### Table of maximum atomic spin moment, maximum gap near the Fermi level, outward shift of the neighbours and maximum shift of a host atom for scandium vacancies

This table gives maximum atomic spin moment, maximum gap near the Fermi level, outward shift of the neighbours and maximum shift of a host atom for 12 scandium vacancies, all values calculated with PBEsol in VASP 6.6.1.

| crystal | crystal structure | defect | max. spin moment of an atom (μB) | max. gap near the Fermi level (eV) | mean outward shift of neighbours (Å) | max. shift of a host atom (Å) |
|---|---|---|---|---|---|---|
| ScGaO3 | R32 | Sc vacancy, cell of 39 atoms | 0.4 | 3.33 | 0.21 | 0.40 |
| ScGaCu2O4 | P-3m1 | Sc vacancy, cell of 31 atoms | 0.2 | 0.70 | 0.15 | 0.17 |
| YSc3InN5 | Cm | Sc vacancy (site 1 of 3), cell of 29 atoms | 0.1 | 1.17 | 0.18 | 0.24 |
| YScInN3 | P3m1 | Sc vacancy, cell of 23 atoms | 0.2 | 1.33 | 0.15 | 0.16 |
| Sc3In2N5 | R-3m | Sc vacancy (site 2 of 2), cell of 29 atoms | 0.2 | 1.74 | 0.16 | 0.17 |
| ScAl3O6 | P-3m1 | Sc vacancy, cell of 39 atoms | 0.3 | 4.00 | 0.15 | 0.15 |
| Sc2Si2O7 | C2/m | Sc vacancy, cell of 32 atoms | 0.4 | 4.43 | 0.39 | 0.70 |
| Sc4In3N7 | R-3m | Sc vacancy (site 1 of 2), cell of 41 atoms | 0.2 | 0.86 | 0.16 | 0.17 |
| YScO3 | R3c | Sc vacancy, cell of 29 atoms | 0.5 | 4.15 | 0.20 | 0.21 |
| ScGaInN3 | Imm2 | Sc vacancy, −2.4% biaxial strain in the (001) plane, cell of 29 atoms | 0.5 | 0.68 | 0.10 | 0.19 |
| Sc2AlIn2N5 | Imm2 | Sc vacancy (site 2 of 2), cell of 29 atoms | 0.1 | 1.47 | 0.13 | 0.16 |
| Sc4InN5 | R-3m | Sc vacancy (site 2 of 2), cell of 29 atoms | 0.1 | 1.11 | 0.16 | 0.16 |

The outward shift of the neighbours broadly follows the maximum shift of a host atom: crystals whose maximum shift of a host atom is larger mostly have a larger outward shift of the neighbours. The tendency does not hold for the Sc vacancy in ScGaInN3 and the Sc vacancy in Sc4InN5: the maximum shift of a host atom of the Sc vacancy in ScGaInN3 is larger (0.19 Å against 0.16 Å), while its outward shift of the neighbours is smaller (0.10 Å against 0.16 Å).